Listed below are 8 crystals of space group Imm2 together with their minimum direct gap and effective electron mass. These quantities were computed with LAK, and the calculations were run in VASP. The atomic positions and cell shapes were taken from earlier relaxations carried out with r2SCAN.

```
crystal      minimum direct gap (eV)  electron mass (mₑ)
MgSc2PbO6                        1.0                 0.5
Ba3In2Se3O3                      1.0                 0.4
In3As2P                          0.9                 0.1
Zn7SeS6                          2.9                 0.2
MgSc2SnO6                        2.3                 0.4
GaIn4P5                          1.7                 0.1
Mg7SeS6                          4.0                 0.3
Hf2Al3C2N3                       0.8                 0.4
```

A comparison of averages gives a mean effective electron mass of 0.4 mₑ for the 3 crystals that contain oxygen, against 0.2 mₑ for all other entries. Within this table, the effective electron mass and the minimum direct gap show no clear relation to each other.